For 14 crystals of four elements we ran WC calculations in FLEUR MaX-R8.1. The table shows the resulting maximum atomic spin moment and degree of spin polarisation near the Fermi level. Structure relaxation was done beforehand, using PBE. The mean atomic mass in the table is not a calculated result. It follows directly from the formula.

| crystal | max. spin moment of an atom (μB) | degree of spin polarisation (%) | mean atomic mass (u) |
|---|---|---|---|
| Gd2AlCo2As (P4mm) | 7.00 | 32.73 | 89.0 |
| MnCoNi3Pt3 (P-4m2) | 3.65 | 55.24 | 109.4 |
| MnFeCo3Pd3 (P4mm) | 3.63 | 62.48 | 75.9 |
| MnFeCo3Pt3 (P4mm) | 3.41 | 34.68 | 109.1 |
| MnCoNiPd (Pmmm) | 3.33 | 30.18 | 69.7 |
| NaNdZr2O6 (Fm-3m) | 3.16 | 99.40 | 44.6 |
| MnFeCo3Ni3 (P4mm) | 2.97 | 20.84 | 58.0 |
| MnCoNiPt (P4mm) | 2.75 | 0.15 | 91.9 |
| CoPb2TeO6 (Fm-3m) | 2.54 | 99.53 | 69.7 |
| CoNiCuPt (P4mm) | 1.77 | 55.32 | 94.1 |
| Ti2Co5NiMo2 (P4/mmm) | 1.33 | 5.00 | 64.1 |
| CoCuRePb (F-43m) | 1.20 | 0.94 | 129.0 |
| ScNiAu2O4 (P-3m1) | 0.88 | 83.11 | 70.2 |
| Ti3V3Si2Ge (P-62m) | 0.40 | 37.89 | 47.2 |

We do not see any clear link between degree of spin polarisation near the Fermi level and mean atomic mass for these crystals. Do not expect a monotonic group trend in degree of spin polarisation near the Fermi level here. The series is MnFeCo3Ni3 20.84 %, MnFeCo3Pd3 62.48 %, MnFeCo3Pt3 34.68 %. The highest degree of spin polarisation near the Fermi level in the table belongs to CoPb2TeO6 (99.53 %). The lowest degree of spin polarisation near the Fermi level belongs to MnCoNiPt (0.15 %).